**Results for crystals that contain selenium: formation energy and Young's modulus**

The table below lists the formation energy and Young's modulus of 8 crystals that contain selenium, calculated with r2SCAN+D3(BJ) in the unnamed code.

```json
[
  {"crystal": "Th2SeS5 (Pm)", "formation energy (eV/atom)": -1.811, "Young's modulus (GPa)": 41.39},
  {"crystal": "ZrSe2 (P2_1/c)", "formation energy (eV/atom)": -1.491, "Young's modulus (GPa)": 88.30},
  {"crystal": "ZrSe2 (I4_1/amd)", "formation energy (eV/atom)": -1.429, "Young's modulus (GPa)": 82.65},
  {"crystal": "Na3Li5Se4 (P-43m)", "formation energy (eV/atom)": -1.338, "Young's modulus (GPa)": 40.73},
  {"crystal": "In4Se3S (P3m1)", "formation energy (eV/atom)": -0.685, "Young's modulus (GPa)": 38.67},
  {"crystal": "Bi2TeSe2 (Cm)", "formation energy (eV/atom)": -0.369, "Young's modulus (GPa)": 41.14},
  {"crystal": "BiSb3Se4S2 (Pm)", "formation energy (eV/atom)": -0.342, "Young's modulus (GPa)": 40.14},
  {"crystal": "Se2C (rutile)", "formation energy (eV/atom)": 0.680, "Young's modulus (GPa)": 5.59}
]
```

Sorting the table by Young's modulus shows the formation energy generally decreasing, with some exceptions. For ZrSe2 (P2_1/c) and Th2SeS5 the pattern is reversed: ZrSe2 (P2_1/c) has the higher Young's modulus (88.30 GPa vs 41.39 GPa) but the higher formation energy (-1.491 eV/atom vs -1.811 eV/atom).